**Point defects in crystals that contain copper: calculated distance to the site's neighbours and change in volume per atom**

The table below lists the distance to the site's neighbours and change in volume per atom of 9 point defects in crystals that contain copper, all calculated with PBEsol in the unnamed plane-wave code.

```
crystal       crystal structure                                                             defect  mean distance to neighbours (Å)  change in volume (%)
CdCuAgSiTe4                 I-4                                         Bi-doped, cell of 40 atoms                           2.9510                 2.447
GaCuTe2                   I-42d  Mg-doped, +2% biaxial strain in the (001) plane, cell of 32 atoms                           2.7683                 2.065
Cu3Sn                  P6_3/mmc                                         Mn-doped, cell of 24 atoms                           2.6949                 0.570
Cu3Pd                Cu3Au type                                         Au-doped, cell of 32 atoms                           2.6094                 0.616
Ti2Al9Ni2Cu2               P3m1                                                           16.7% Co                           2.5921                −0.083
Cu2GeS3                    Imm2                                         Cd-doped, cell of 30 atoms                           2.4998                 3.034
Co3Ni4Cu3                  P3m1                                                           16.7% Fe                           2.4613                 0.273
Cu2ZnSnSe4                  I-4                                         Co-doped, cell of 32 atoms                           2.3331                 0.110
InCuSe2                   I-42d                                         Ni-doped, cell of 32 atoms                           2.3179                −0.432
```

Across the table, the change in volume per atom was generally larger for crystals whose distance to the site's neighbours was larger. The tendency did not hold for Mn-doped Cu3Sn and Cd-doped Cu2GeS3. Although the distance to the site's neighbours of Mn-doped Cu3Sn was larger (2.6949 Å, compared with 2.4998 Å), its change in volume per atom came out smaller (0.570 %, compared with 3.034 %). In this set, the distance to the site's neighbours was largest for Bi-doped CdCuAgSiTe4, with 2.9510 Å, and smallest for Ni-doped InCuSe2, with 2.3179 Å.